The following table brings together 12 crystals of two elements, with volume per atom and density for each, as calculated with PBE+D3(BJ) in the program VASP 6.6.1.

```
crystal  structure  volume per atom (Å³)  density (g/cm³)
WSe2            Cm                  19.8              9.5
CuTe          Pmmn                  21.3              7.4
BiTe     rock salt                  33.0              8.5
MgGe4       P4/mmm                  19.8              5.3
HfBe2       P6/mmm                  12.6              8.6
PN          P4/mmm                   9.3              4.0
GaSb3        Fm-3m                  24.2              7.5
PtSe2         R-3m                  22.0              8.9
La3Te4       I-43d                  31.0              7.1
SO             R3m                  14.1              2.8
MnPt        P4/mmm                  14.7             14.1
Ta4O        P4/mmm                  15.3             16.1
```

In this set of crystals, the density does not appear to depend in any clear way on the volume per atom. Density follows directly from two numbers: the mean atomic mass divided by the volume per atom. With the mass in u and the volume in Å³, multiplying by 1.6605 gives the result in g/cm³. Taken as a group, the 3 crystals that contain tellurium reach an average volume per atom of 28.4 Å³, whereas the rest average 16.9 Å³. PN has the smallest volume per atom in the table (9.3 Å³), and BiTe the largest (33.0 Å³).